**Computed longitudinal speed of sound and volume per atom for crystals of space group I-4m2**

The 12 crystals of space group I-4m2 in the table were treated with r2SCAN in VASP 6.6.1, and their longitudinal speed of sound and volume per atom are given as calculated.

```json
[
  {"crystal": "MgCd2Te3", "longitudinal speed of sound (km/s)": 3.4, "volume per atom (Å³)": 34.73},
  {"crystal": "K5SrCaP3", "longitudinal speed of sound (km/s)": 4.5, "volume per atom (Å³)": 32.44},
  {"crystal": "GaIn2Bi2P", "longitudinal speed of sound (km/s)": 3.5, "volume per atom (Å³)": 31.76},
  {"crystal": "Sc2AgAsSe2", "longitudinal speed of sound (km/s)": 3.9, "volume per atom (Å³)": 27.82},
  {"crystal": "In2CuAsSe2", "longitudinal speed of sound (km/s)": 4.1, "volume per atom (Å³)": 25.90},
  {"crystal": "GaIn2As2P", "longitudinal speed of sound (km/s)": 4.7, "volume per atom (Å³)": 25.60},
  {"crystal": "GaIn2AsP2", "longitudinal speed of sound (km/s)": 4.9, "volume per atom (Å³)": 24.66},
  {"crystal": "Ga2InAs3", "longitudinal speed of sound (km/s)": 4.7, "volume per atom (Å³)": 24.60},
  {"crystal": "AlIn2P3", "longitudinal speed of sound (km/s)": 5.6, "volume per atom (Å³)": 23.82},
  {"crystal": "Al3As2P", "longitudinal speed of sound (km/s)": 6.6, "volume per atom (Å³)": 22.04},
  {"crystal": "Al4GaAs3N2", "longitudinal speed of sound (km/s)": 6.7, "volume per atom (Å³)": 17.16},
  {"crystal": "Zr2SiGeO8", "longitudinal speed of sound (km/s)": 8.4, "volume per atom (Å³)": 11.39}
]
```

The smallest volume per atom, 11.39 Å³, belongs to Zr2SiGeO8, and the largest, 34.73 Å³, to MgCd2Te3. The longitudinal speed of sound broadly decreases as the volume per atom increases across the table. Compared with Sc2AgAsSe2, K5SrCaP3 has a larger volume per atom (32.44 Å³ against 27.82 Å³) but a higher longitudinal speed of sound (4.5 km/s against 3.9 km/s), contrary to the trend. Some of the crystals considered exist only on paper, and calculations of this kind cannot show whether all of them can be made.